**Calculated Poisson's ratio, mean nearest-neighbour distance and formation energy for crystals that contain niobium**

The table lists Poisson's ratio, mean nearest-neighbour distance and formation energy for 6 crystals that contain niobium, calculated with PBE in VASP. The mean atomic mass depends only on the formula of a crystal and is therefore not part of the calculated results.

<table>
<tr><th>crystal</th><th>structure</th><th>Poisson's ratio</th><th>mean nearest-neighbour distance (Å)</th><th>formation energy (eV/atom)</th><th>mean atomic mass (u)</th></tr>
<tr><td>Nb3Sb</td><td>Pm-3n</td><td>0.29</td><td>2.724</td><td>-0.2929</td><td>100</td></tr>
<tr><td>TaNbC</td><td>P3m1</td><td>0.28</td><td>2.196</td><td>-0.6046</td><td>95</td></tr>
<tr><td>NbAlRu2</td><td>Heusler</td><td>0.28</td><td>2.677</td><td>-0.6529</td><td>81</td></tr>
<tr><td>NbAlRu2</td><td>P4/mmm</td><td>0.29</td><td>2.668</td><td>-0.5827</td><td>81</td></tr>
<tr><td>NaLiTaNbO6</td><td>R3</td><td>0.27</td><td>1.983</td><td>-2.6208</td><td>40</td></tr>
<tr><td>NaLiNb2O4</td><td>P-3m1</td><td>0.23</td><td>2.172</td><td>-2.3383</td><td>35</td></tr>
</table>

Of all the entries, Nb3Sb reaches the highest formation energy and NaLiTaNbO6 the lowest, with -0.2929 eV/atom and -2.6208 eV/atom respectively. As a rule, though not without exceptions, the formation energy is higher for crystals whose Poisson's ratio is higher. A departure from this pattern is seen for NaLiTaNbO6 and NaLiNb2O4. Their Poisson's ratios are 0.27 and 0.23, so NaLiTaNbO6 has the higher Poisson's ratio, but the formation energies are -2.6208 eV/atom and -2.3383 eV/atom, so the formation energy of NaLiTaNbO6 is lower.